The Debye temperature and density of 8 crystals that contain tantalum were calculated with HISS in the unnamed code, and the results are collected in the following table. The mean atomic mass is fixed by the formula, so it is not among the calculated results.

```json
[
  {"crystal": "TaPd", "structure": "R-3m", "elastic Debye temperature (K)": 249.9, "mean atomic mass (u)": 143.7, "density (g/cm³)": 14.648},
  {"crystal": "Ta5Nb", "structure": "R-3m", "elastic Debye temperature (K)": 273.7, "mean atomic mass (u)": 166.3, "density (g/cm³)": 14.973},
  {"crystal": "TaNb5", "structure": "F-43m", "elastic Debye temperature (K)": 296.7, "mean atomic mass (u)": 107.6, "density (g/cm³)": 9.721},
  {"crystal": "TaNb", "structure": "R-3m", "elastic Debye temperature (K)": 301.9, "mean atomic mass (u)": 136.9, "density (g/cm³)": 12.396},
  {"crystal": "TaW2Mo", "structure": "Heusler", "elastic Debye temperature (K)": 351.7, "mean atomic mass (u)": 161.1, "density (g/cm³)": 16.656},
  {"crystal": "HfTa2SiC4", "structure": "P3m1", "elastic Debye temperature (K)": 397.7, "mean atomic mass (u)": 77.1, "density (g/cm³)": 9.581},
  {"crystal": "ZrTa2SiC4", "structure": "P3m1", "elastic Debye temperature (K)": 413.2, "mean atomic mass (u)": 66.2, "density (g/cm³)": 8.166},
  {"crystal": "TaV3C4", "structure": "Pm-3m", "elastic Debye temperature (K)": 866.4, "mean atomic mass (u)": 47.7, "density (g/cm³)": 8.563}
]
```

The Debye temperature ranges from 249.9 K for TaPd up to 866.4 K for TaV3C4. As a rule, though not without exceptions, a higher Debye temperature goes together with a lower mean atomic mass in this table.

One exception is TaW2Mo compared with TaNb5. Its Debye temperature of 351.7 K exceeds the 296.7 K of TaNb5, while its mean atomic mass of 161.1 u is higher than the 107.6 u of TaNb5. Among the crystals, 3 contain carbon. Their mean Debye temperature is 559.1 K, against 294.8 K for the others.